Crystals of space group Cm that contain selenium: band gaps

For 18 crystals of space group Cm that contain selenium, the band gaps are given in the following table. The values were obtained from calculations with PBEsol in GPAW. For the relaxation of the crystal structures, which was done before these calculations, r2SCAN had been used. Unlike the other values, the mean atomic mass is not a calculated result. It is taken from the formula. The band gaps obtained here with PBEsol are expected to be smaller than measured ones, as is usually the case. Some of the crystals considered here exist only on paper, and calculations of this kind cannot show whether all of them can be made.

| crystal | mean atomic mass (u) | band gap (eV) |
|---|---|---|
| Hg4Te3Se | 158.02 | 0.000 |
| Hg7Te5SeS | 153.80 | 0.000 |
| Pb6Te3Se2S | 151.33 | 0.585 |
| Cd2Hg2Te3Se | 135.97 | 0.000 |
| Cd7Te5SeS | 109.71 | 0.361 |
| Zn3Hg5Se4S4 | 102.70 | 0.000 |
| BeCd4Te3Se2 | 99.94 | 0.543 |
| MgCd2Te2Se | 97.22 | 0.925 |
| Cd4TeSe2S | 95.91 | 0.251 |
| Cd6Se5S | 91.78 | 0.459 |
| Cd4TeSeS2 | 90.04 | 0.357 |
| Mg2Ge2Te3Se3 | 81.36 | 0.000 |
| Zn6Se5S | 68.27 | 1.239 |
| NaLi2TaSe3S | 60.85 | 2.659 |
| Ca5MgSe6 | 58.21 | 2.875 |
| CaMg5Se6 | 52.95 | 2.438 |
| Mg5Zn3Se4S4 | 47.61 | 1.784 |
| CaCu2SiSeS3 | 46.30 | 1.382 |

In general, the mean atomic mass tends to be lower where the band gap is larger. This is a tendency, not a strict rule. Not all crystals follow the trend, as Pb6Te3Se2S and Mg2Ge2Te3Se3 show. The band gap is larger for Pb6Te3Se2S (0.585 eV versus 0.000 eV), but the mean atomic mass of Pb6Te3Se2S, 151.33 u, is higher than that of Mg2Ge2Te3Se3, 81.36 u. The 3 crystals that contain calcium have a mean band gap of 2.232 eV. For the others, a mean of 0.611 eV is found.